Calculations with AM05 in SIESTA gave the densities of states near the Fermi level of 11 crystals of three elements. The table shows the results. These calculations start from structures relaxed beforehand with PBE. The column for mean atomic mass does not come from the calculations. It is taken from the formula.

```
crystal          structure  mean atomic mass (u)  DOS within 0.2 eV of the Fermi level (states/eV per atom)
GaPd3Pb2              R-3m                133.90                                                        0.6
FePtP                P-62m                 93.97                                                        0.9
TaMoN2                P3m1                 76.23                                                        0.3
VCr2N3                 R32                 32.83                                                        0.7
VMoN2                 P3m1                 43.73                                                        0.4
ScGaAu              P6_3mc                103.88                                                        0.7
Co2SeC              Pmn2_1                 52.21                                                        0.7
LuFeTe3   cubic perovskite                122.72                                                        1.3
Cu3AgPt                R3m                 98.72                                                        0.3
Pd3GePb2              R-3m                134.38                                                        0.5
Ti3AlC               Pm-3m                 36.52                                                        0.6
```

The mean atomic mass and the density of states near the Fermi level appear unrelated in this table.